We calculated the minimum direct gap, ionisation energy and electron affinity of 6 sheets that contain phosphorus. The method was r2SCAN+D3(BJ), and the runs were done in VASP. All structures had already been relaxed with PBE+D3(BJ). The values here were calculated on those structures.

| crystal | form | minimum direct gap (eV) | ionisation energy (eV) | electron affinity (eV) |
|---|---|---|---|---|
| AsP | 2 layers | 0.4 | 4.56 | 4.1 |
| SiP2 | 3 layers | 1.1 | 5.30 | 4.2 |
| AlB3P2N2 | single layer | 2.6 | 5.47 | 3.5 |
| Ge2AsP | single layer | 1.9 | 5.65 | 3.8 |
| P2Se3 | single layer | 2.3 | 5.69 | 3.6 |
| ZnPS3 | 3 layers | 2.8 | 6.29 | 3.6 |

Now compare the minimum direct gap with the electron affinity. Crystals whose minimum direct gap is larger mostly have a smaller electron affinity. This is a tendency, not a strict rule. SiP2 and AsP break the pattern. The minimum direct gap of SiP2 is larger: 1.1 eV against 0.4 eV. But its electron affinity is larger: 4.2 eV against 4.1 eV. ZnPS3 has the largest minimum direct gap here, 2.8 eV. AsP has the smallest, 0.4 eV.